### Table of Young's modulus, transverse speed of sound and formation energy for crystals that contain lead

Calculations with PET-OMat-S in UPET provided the Young's modulus, transverse speed of sound and formation energy of the 8 crystals that contain lead listed here.

| crystal | structure | Young's modulus (GPa) | transverse speed of sound (km/s) | formation energy (eV/atom) |
|---|---|---|---|---|
| Ba2SnPbS4 | P2_1 | 34.40 | 1.681 | −1.31 |
| Na2GePbS4 | C2/m | 45.34 | 2.136 | −0.59 |
| CdPbSeS | Cm | 16.55 | 1.011 | −0.51 |
| Pb8Te3SeS4 | Pm | 43.02 | 1.482 | −0.48 |
| K2PbP3 | R-3m | 51.48 | 2.172 | 0.03 |
| Ge7Pb | Pmm2 | 78.06 | 2.356 | 0.09 |
| Si3Ge2PbC2 | P3m1 | 128.80 | 3.115 | 0.60 |
| SiGePbC | I2_12_12_1 | 95.61 | 2.359 | 0.60 |

Crystals with a higher formation energy mostly have a higher Young's modulus as well. CdPbSeS does not follow this tendency: its formation energy is higher than that of Ba2SnPbS4 (−0.51 eV/atom compared with −1.31 eV/atom), yet its Young's modulus is lower (16.55 GPa compared with 34.40 GPa). The mean formation energy is −0.72 eV/atom for the 4 crystals that contain sulfur and 0.33 eV/atom for all others.